Table of volume per atom, minimum direct gap and density for crystals that contain tungsten

Using VASP with r2SCAN+rVV10, we calculated the volume per atom, minimum direct gap and density of 8 crystals that contain tungsten. Here are the numbers. The mean atomic mass needs no calculation of this kind, since the formula fixes it.

```
crystal	structure	volume per atom (Å³)	minimum direct gap (eV)	density (g/cm³)	mean atomic mass (u)
HfWO5	I4mm	19.10	1.95	5.494	63.2
WMo3O12	Amm2	12.22	1.25	5.637	41.5
WMo3Se8	Imm2	20.74	1.38	7.363	92.0
W2SeS3	P3m1	18.67	1.49	8.047	90.5
W2TeS3	P3m1	19.78	1.05	8.275	98.6
W2Se3S	P3m1	20.07	1.33	8.780	106.1
W4TeSe5S2	P3m1	20.54	0.47	8.908	110.2
W4Se7S	P3m1	20.42	1.11	8.946	110.0
```

Looking at the volume per atom, WMo3Se8 comes out on top with 20.74 Å³, and WMo3O12 comes last with 12.22 Å³. Crystals with a larger volume per atom tend to have a higher mean atomic mass as well, though not in every case.

The trend does not hold for WMo3Se8 and W2Se3S. The volume per atom is 20.74 Å³ for WMo3Se8 and 20.07 Å³ for W2Se3S, while the mean atomic mass is 92.0 u for WMo3Se8, which is lower than the 106.1 u of W2Se3S. The 5 crystals that contain selenium have a mean volume per atom of 20.09 Å³, compared with 17.03 Å³ for the others.